We calculated the density and volume per atom of 13 crystals of space group Cmc2_1 with PBE, using VASP 6.6.1. The results are shown in the table below. The column with the mean atomic mass is different from the others, because it depends only on the formula and not on any calculation.

| crystal | density (g/cm³) | mean atomic mass (u) | volume per atom (Å³) |
|---|---|---|---|
| AlN | 3.198 | 20 | 10.64 |
| ScAl3N4 | 3.281 | 23 | 11.51 |
| Li3Si2N3 | 2.108 | 15 | 11.72 |
| Li3H2 | 0.614 | 5 | 12.36 |
| YAl2N3 | 4.048 | 31 | 12.64 |
| Ga2InN3 | 6.294 | 49 | 13.03 |
| B2As3 | 5.225 | 49 | 15.66 |
| GaB2As3 | 5.251 | 53 | 16.66 |
| Zr2S3 | 4.064 | 56 | 22.77 |
| Zn2CdSeS2 | 4.636 | 64 | 23.06 |
| ScGa2As3 | 4.439 | 68 | 25.51 |
| Sc2BSb3 | 4.812 | 78 | 26.80 |
| Si2Bi2Se | 5.809 | 111 | 31.62 |

The crystal with the highest density is Ga2InN3 (6.294 g/cm³), and the one with the lowest density is Li3H2 (0.614 g/cm³). There is a tendency in the table: where the mean atomic mass is higher, the density is usually higher as well. It is a tendency, not a strict law, so some crystals may not follow it. ScGa2As3 does not follow this pattern. Its mean atomic mass of 68 u is higher than the 49 u of Ga2InN3, yet its density, 4.439 g/cm³, is lower than that of Ga2InN3 (6.294 g/cm³). Why is ScGa2As3 the less dense of the two, even though its atoms are heavier? The answer is the room they take up. The volume per atom is 25.51 Å³ for ScGa2As3, against 13.03 Å³ for Ga2InN3. Density is the mean atomic mass divided by the volume per atom, so the extra room more than makes up for the heavier atoms. Let us look at one more case that does not follow the pattern. For Zr2S3 the mean atomic mass is 56 u and for B2As3 it is 49 u, so Zr2S3 has the higher mean atomic mass. Even so, its density of 4.064 g/cm³ is lower than the value of 5.225 g/cm³ for B2As3. At first it may seem odd that Zr2S3 is less dense than B2As3 while having heavier atoms. The explanation lies in the space each atom occupies: 22.77 Å³ in Zr2S3 against 15.66 Å³ in B2As3. Since density is mean atomic mass over volume per atom, this is enough to make Zr2S3 the less dense crystal.

PBE usually gives volumes slightly larger than measured ones, and so densities that are slightly too low.